**Distance to the site's neighbours and substitution energy for a set of bismuth-doped crystals**

Here we compare 9 bismuth-doped crystals. For each one the table gives the distance to the site's neighbours and substitution energy. The values come from PBE calculations in Quantum ESPRESSO.

```json
[
  {"crystal": "MgAgSb", "crystal structure": "P4/nmm", "defect": "Bi-doped, cell of 24 atoms", "mean distance to neighbours (Å)": 3.1152, "substitution energy (eV)": 0.16},
  {"crystal": "Ti3Sb", "crystal structure": "Pm-3n", "defect": "Bi-doped, cell of 32 atoms", "mean distance to neighbours (Å)": 2.9796, "substitution energy (eV)": 1.00},
  {"crystal": "Cd4Hg2Se5S", "crystal structure": "P3m1", "defect": "Bi-doped, cell of 36 atoms", "mean distance to neighbours (Å)": 2.8876, "substitution energy (eV)": 2.41},
  {"crystal": "RuTe2", "crystal structure": "Pa-3", "defect": "Bi-doped, cell of 24 atoms", "mean distance to neighbours (Å)": 2.7861, "substitution energy (eV)": 1.17},
  {"crystal": "TiSnS4", "crystal structure": "Imma", "defect": "Bi-doped, cell of 36 atoms", "mean distance to neighbours (Å)": 2.7801, "substitution energy (eV)": 0.53},
  {"crystal": "Hf3TiO8", "crystal structure": "I-42m", "defect": "Bi-doped, cell of 24 atoms", "mean distance to neighbours (Å)": 2.3486, "substitution energy (eV)": 8.32},
  {"crystal": "HfSi2SnO8", "crystal structure": "I-4m2", "defect": "Bi-doped, cell of 48 atoms", "mean distance to neighbours (Å)": 2.3228, "substitution energy (eV)": 2.06},
  {"crystal": "TiN", "crystal structure": "rock salt", "defect": "Bi-doped, cell of 32 atoms", "mean distance to neighbours (Å)": 2.2913, "substitution energy (eV)": 8.85},
  {"crystal": "SrSnO3", "crystal structure": "cubic perovskite", "defect": "Bi-doped, cell of 40 atoms", "mean distance to neighbours (Å)": 2.1277, "substitution energy (eV)": 2.90}
]
```

Bi-doped TiN has the highest substitution energy in the table, at 8.85 eV. Bi-doped MgAgSb has the lowest, at 0.16 eV. As a rule, a higher substitution energy comes with a smaller distance to the site's neighbours. The rule is a tendency, not a law. Bi-doped TiSnS4 has a substitution energy of 0.53 eV and a distance to the site's neighbours of 2.7801 Å. Bi-doped Cd4Hg2Se5S has a higher substitution energy, 2.41 eV. Its distance to the site's neighbours, 2.8876 Å, is nonetheless larger. This pair goes against the trend. Group the crystals. Those that contain titanium (4 of them) average 4.67 eV in substitution energy. The remaining ones average 1.74 eV.

The defects are neutral. Their energies are for atoms exchanged with the pure elements.